**Table of effective electron mass and formation energy for crystals that contain gallium**

Here the calculated effective electron mass and formation energy are shown for 12 crystals that contain gallium. The values come from r2SCAN calculations carried out in VASP.

```json
[
  {"crystal": "Ga3InAs4 (Amm2)", "electron mass (mₑ)": 0.03, "formation energy (eV/atom)": -0.4159},
  {"crystal": "AlGaInAs3 (Cc)", "electron mass (mₑ)": 0.07, "formation energy (eV/atom)": -0.4848},
  {"crystal": "AlGaInSb2P (C222_1)", "electron mass (mₑ)": 0.07, "formation energy (eV/atom)": -0.2982},
  {"crystal": "AlGaIn2N4 (Pm)", "electron mass (mₑ)": 0.14, "formation energy (eV/atom)": -0.5498},
  {"crystal": "Al3Ga5N8 (P3m1)", "electron mass (mₑ)": 0.23, "formation energy (eV/atom)": -1.0517},
  {"crystal": "ScAl4Ga3N8 (Cm)", "electron mass (mₑ)": 0.28, "formation energy (eV/atom)": -1.2939},
  {"crystal": "Ga4Te2Se3S (Cm)", "electron mass (mₑ)": 0.38, "formation energy (eV/atom)": -0.6395},
  {"crystal": "GaBN2 (R3m)", "electron mass (mₑ)": 0.43, "formation energy (eV/atom)": -0.5947},
  {"crystal": "Sc2Al2GaN5 (C2/m)", "electron mass (mₑ)": 0.45, "formation energy (eV/atom)": -1.4434},
  {"crystal": "GaIn3Te2Se2 (C2)", "electron mass (mₑ)": 0.51, "formation energy (eV/atom)": -0.4683},
  {"crystal": "YGaO3 (R-3c)", "electron mass (mₑ)": 0.52, "formation energy (eV/atom)": -2.9839},
  {"crystal": "Na3GaF6 (Fm-3m)", "electron mass (mₑ)": 0.57, "formation energy (eV/atom)": -2.9522}
]
```

The formation energy ranges from -2.9839 eV/atom for YGaO3 to -0.2982 eV/atom for AlGaInSb2P. In this table, a larger effective electron mass mostly goes along with a lower formation energy. One exception is GaIn3Te2Se2 compared with Al3Ga5N8: its effective electron mass is larger, 0.51 mₑ against 0.23 mₑ, but its formation energy of -0.4683 eV/atom is higher than the -1.0517 eV/atom of Al3Ga5N8. The 5 crystals that contain indium have a mean formation energy of -0.4434 eV/atom, against -1.5656 eV/atom for the rest.